For 10 films with (110) faces, the following table gives the band gap, ionisation energy and electron affinity as calculated with SCAN in VASP. The crystal structures had been relaxed beforehand with PBE.

```
crystal        crystal structure              film  band gap (eV)  ionisation energy (eV)  electron affinity (eV)
Sn4PbTe5(110)             I4/mmm             9.7 Å            0.4                     4.3                     3.9
Ge(110)                  diamond  18.3 Å, H-capped            0.4                     4.4                     4.0
BP(110)              zinc blende             9.6 Å            0.8                     5.8                     5.1
InAs(110)            zinc blende             8.8 Å            1.0                     5.1                     4.1
MgGeP2(110)                I-42d             8.2 Å            1.2                     5.6                     4.5
HgTe(110)            zinc blende             4.7 Å            1.3                     5.2                     3.9
SiGe(110)            zinc blende   9.9 Å, H-capped            1.4                     4.8                     3.4
AlN(110)             zinc blende             6.2 Å            2.9                     6.0                     3.1
LaOF(110)           half-Heusler            10.2 Å            4.2                     4.9                     0.7
NaBr(110)              rock salt             8.5 Å            4.4                     6.4                     2.0
```

As a rule of thumb, the band gap tends to be smaller where the electron affinity is larger. There are exceptions. MgGeP2(110) goes against this: its electron affinity is larger than that of Sn4PbTe5(110) (4.5 eV against 3.9 eV), yet its band gap is larger (1.2 eV against 0.4 eV).